The following 10 crystals that contain zinc are listed with their volume per atom, formation energy and minimum direct gap, as calculated in CP2K with revPBE+D3(BJ). Unlike the other values, the mean atomic mass is not computed. It is derived from the formula.

```json
[
  {"crystal": "Zn2HgTe2Se", "structure": "I-4m2", "volume per atom (Å³)": 28.106, "mean atomic mass (u)": 111, "formation energy (eV/atom)": -0.370, "minimum direct gap (eV)": 0.3},
  {"crystal": "Zn2GeP2Cl2", "structure": "C2", "volume per atom (Å³)": 21.607, "mean atomic mass (u)": 48, "formation energy (eV/atom)": -0.283, "minimum direct gap (eV)": 0.5},
  {"crystal": "MgZn4O5", "structure": "R3m", "volume per atom (Å³)": 12.148, "mean atomic mass (u)": 37, "formation energy (eV/atom)": -1.568, "minimum direct gap (eV)": 1.0},
  {"crystal": "K4ZnAsP", "structure": "R3m", "volume per atom (Å³)": 34.511, "mean atomic mass (u)": 47, "formation energy (eV/atom)": -0.383, "minimum direct gap (eV)": 1.2},
  {"crystal": "Zn5TeSe4", "structure": "I-4m2", "volume per atom (Å³)": 23.473, "mean atomic mass (u)": 77, "formation energy (eV/atom)": -0.577, "minimum direct gap (eV)": 1.2},
  {"crystal": "Zn4CdSe4S", "structure": "Imm2", "volume per atom (Å³)": 22.838, "mean atomic mass (u)": 72, "formation energy (eV/atom)": -0.657, "minimum direct gap (eV)": 1.2},
  {"crystal": "Zn5CdSeS5", "structure": "P3m1", "volume per atom (Å³)": 20.610, "mean atomic mass (u)": 57, "formation energy (eV/atom)": -0.833, "minimum direct gap (eV)": 1.4},
  {"crystal": "ZnTe", "structure": "wurtzite", "volume per atom (Å³)": 27.898, "mean atomic mass (u)": 96, "formation energy (eV/atom)": -0.442, "minimum direct gap (eV)": 1.4},
  {"crystal": "Zn2As2O7", "structure": "C2/m", "volume per atom (Å³)": 12.219, "mean atomic mass (u)": 36, "formation energy (eV/atom)": -1.051, "minimum direct gap (eV)": 2.2},
  {"crystal": "Zn3CdF8", "structure": "C2/m", "volume per atom (Å³)": 13.030, "mean atomic mass (u)": 38, "formation energy (eV/atom)": -2.139, "minimum direct gap (eV)": 3.2}
]
```

Volume per atom: maximum 34.511 Å³ (K4ZnAsP), minimum 12.148 Å³ (MgZn4O5). Volume per atom and formation energy tend to rise together: where volume per atom is larger, formation energy is mostly higher. ZnTe and Zn2GeP2Cl2 depart from this. The volume per atom of ZnTe is larger (27.898 Å³ against 21.607 Å³), but its formation energy is lower (-0.442 eV/atom against -0.283 eV/atom). The 3 crystals that contain tellurium have a mean volume per atom of 26.492 Å³, the others one of 19.566 Å³.

Some of these crystals exist only on paper. The calculations do not show whether each can be made.